Using VASP 6.6.1 with PBE, volume per atom and density were computed for 8 crystals that contain molybdenum, and these values make up the table below.

| crystal | structure | volume per atom (Å³) | density (g/cm³) |
|---|---|---|---|
| HfMoS5 | Pm | 24.23 | 4.26 |
| Na2MoSe4 | P-62m | 23.67 | 4.59 |
| KMoO4 | I4_1/a | 17.32 | 3.18 |
| Zr4Mo2BN | P-3m1 | 16.49 | 7.32 |
| TiMoGe2 | P-6m2 | 16.13 | 7.44 |
| Ta2MoSi6 | C222 | 14.31 | 8.08 |
| La2VMoN4 | P-6m2 | 12.53 | 7.96 |
| Co2ReMoP2 | Pmn2_1 | 12.04 | 10.62 |

At the top of the range stands Co2ReMoP2, with a density of 10.62 g/cm³. At the bottom stands KMoO4, with 3.18 g/cm³. As a rule, though not without exceptions, a higher density goes with a smaller volume per atom in this table.

Compare HfMoS5 with KMoO4. With 4.26 g/cm³ against 3.18 g/cm³, HfMoS5 has the higher density, and still its volume per atom is larger: 24.23 Å³ against 17.32 Å³. Comparing HfMoS5 with KMoO4, we see that HfMoS5 has the larger volume per atom and yet the higher density. This follows from its heavier atoms, 62.11 u on average against 33.17 u, because density is mean atomic mass over volume per atom. As for making these crystals, the calculations leave the question open. Some of them exist only on paper.